**Films with (110) faces: band gap and electron affinity**

Below are 7 films with (110) faces. The band gap and electron affinity in the table come from PBE+D3(BJ) calculations run in GPAW. The crystal structures were relaxed with LDA beforehand, and these calculations use those geometries.

| crystal | crystal structure | film | band gap (eV) | electron affinity (eV) |
|---|---|---|---|---|
| BeSe(110) | zinc blende | 3.6 Å | 4.86 | 1.221 |
| MgO(110) | – | 8 Å, Mg at the surface | 2.84 | 2.601 |
| Si2N2O(110) | Cmc2_1 | 18.7 Å | 3.79 | 2.681 |
| SiO2(110) | rutile | 5.9 Å | 4.16 | 3.786 |
| GaSb(110) | zinc blende | 8.6 Å | 0.57 | 3.933 |
| SiS2(110) | I-42d | 9.5 Å | 2.36 | 4.271 |
| Mg3Cd2O5(110) | – | 8 Å, Cd at the surface | 0.92 | 4.336 |

The band gap and the electron affinity tend to move in opposite directions in this table. Compare SiO2(110) with MgO(110): at 4.16 eV against 2.84 eV, the band gap of SiO2(110) is larger, while its electron affinity of 3.786 eV is larger than the 2.601 eV of MgO(110).